## Maximum atomic spin moment and gap between filled and empty levels in a set of point defects in crystals that contain strontium

Listed here are 11 point defects in crystals that contain strontium with their maximum atomic spin moment and gap between filled and empty levels, calculated at the PBEsol level using SIESTA.

| crystal | crystal structure | defect | max. spin moment of an atom (μB) | gap between filled and empty levels (eV) |
|---|---|---|---|---|
| Ba2SrSn3O9 | P4/mmm | Fe-doped, cell of 30 atoms | 3.2 | 0.00 |
| Sr4PtO6 | R-3c | Fe-doped, cell of 44 atoms | 1.8 | 0.10 |
| Sr2TiO4 | I4/mmm | Fe-doped, cell of 35 atoms | 1.7 | 0.08 |
| SrWO4 | I4_1/a | 6.25% N | 0.7 | 0.40 |
| BaSrHf2O6 | Cmmm | 16.7% N | 0.6 | 0.00 |
| Sr6GaN5 | P6_3/mcm | Sr vacancy, cell of 23 atoms | 0.5 | 0.00 |
| SrSe | I4/mmm | H interstitial, +3% biaxial strain in the (001) plane, cell of 33 atoms | 0.4 | 0.54 |
| Sr2MgH6 | P-3m1 | H vacancy, cell of 26 atoms | 0.2 | 0.29 |
| SrTiO3 | Amm2 | Bi-doped, cell of 30 atoms | 0.2 | 0.00 |
| Sr3ZrTi2O9 | P-3m1 | Bi-doped, cell of 45 atoms | 0.2 | 0.11 |
| Sr3CaSe4 | Pm-3m | Ag-doped, cell of 32 atoms | 0.2 | 0.00 |

No clear trend links the maximum atomic spin moments in the table to the gaps between filled and empty levels.